# Calculated Debye temperature and volume per atom of crystals of space group Im-3m

The 10 crystals of space group Im-3m in the table below were treated with MACE-MPA-0 in MACE 0.3.16, and their calculated Debye temperature and volume per atom are listed.

| crystal | elastic Debye temperature (K) | volume per atom (Å³) |
|---|---|---|
| MoTe3O12 | 606 | 13.9 |
| Ti12Al3InN4 | 568 | 14.3 |
| Ti12AlIn3N4 | 500 | 14.7 |
| TaNb3Rh12 | 466 | 14.9 |
| CoW7 | 344 | 15.6 |
| Ga4Co | 344 | 16.9 |
| Ga4CoIr3 | 266 | 13.8 |
| AgSe3 | 242 | 21.8 |
| Ca3Cd8 | 184 | 26.3 |
| Al12Ag3Au | 170 | 16.6 |

MoTe3O12 shows the highest Debye temperature (606 K) and Al12Ag3Au the lowest (170 K). Broadly speaking, the Debye temperature and the volume per atom move in opposite directions: where the former is higher, the latter is usually smaller.

This tendency is not without exceptions. Ti12AlIn3N4 has a higher Debye temperature than Ga4CoIr3 (500 K against 266 K), yet its volume per atom is larger (14.7 Å³ against 13.8 Å³). AgSe3 also departs from the trend when compared with Al12Ag3Au, as it combines a higher Debye temperature (242 K versus 170 K) with a larger volume per atom (21.8 Å³ versus 16.6 Å³).